## Computed Debye temperature and minimum optical phonon frequency across crystals that contain aluminium

Here you will find 9 crystals that contain aluminium together with their Debye temperature and minimum optical phonon frequency. Every value comes from an LDA calculation run in VASP.

| crystal | structure | elastic Debye temperature (K) | min. optical phonon at Γ (cm⁻¹) |
|---|---|---|---|
| AlB2 | P6/mmm | 1092.82 | 301.92 |
| TiAlCu | half-Heusler | 482.11 | 271.82 |
| ScAlO3 | R3c | 794.47 | 247.48 |
| VAlO4 | Cmcm | 664.62 | 183.54 |
| Al2CS | P3m1 | 640.91 | 145.82 |
| Al3AsP2 | I-4m2 | 474.68 | 102.89 |
| Al4AsP3 | Amm2 | 489.31 | 82.42 |
| Al4Sb2AsP | I-4 | 348.72 | 76.97 |
| AlTlAsP | Pmm2 | 272.48 | 59.63 |

There is a general trend in the table for the Debye temperature to be higher where the minimum optical phonon frequency is higher. The trend does not hold for TiAlCu and VAlO4. TiAlCu has a higher minimum optical phonon frequency than VAlO4 (271.82 cm⁻¹ and 183.54 cm⁻¹). Its Debye temperature of 482.11 K is still lower than the 664.62 K of VAlO4.

The highest Debye temperature in this set belongs to AlB2 (1092.82 K). The lowest belongs to AlTlAsP (272.48 K). The 4 crystals that contain phosphorus have a mean Debye temperature of 396.30 K. The others average 734.99 K.